We calculated the mean nearest-neighbour distance and minimum direct gap for 11 crystals that contain rubidium with LAK in VASP. The results are given in the table.

| crystal | structure | mean nearest-neighbour distance (Å) | minimum direct gap (eV) |
|---|---|---|---|
| Rb2PtSi2 | P-3m1 | 2.709 | 0.325 |
| RbMnBi | P4/nmm | 3.233 | 0.575 |
| Rb2PtC2 | P-3m1 | 2.174 | 1.286 |
| RbS3Br | R3m | 2.542 | 2.052 |
| Rb2S | antifluorite | 3.364 | 2.623 |
| Rb2NiF6 | Fm-3m | 2.059 | 2.699 |
| RbLaSe2 | R-3m | 3.183 | 3.066 |
| RbLaS2 | R-3m | 3.059 | 3.345 |
| RbAlO2 | Fd-3m | 2.138 | 4.283 |
| RbK2ScCl6 | Fm-3m | 2.821 | 4.790 |
| RbBr | rock salt | 3.439 | 4.808 |

The mean nearest-neighbour distance did not follow the minimum direct gap in any clear way here.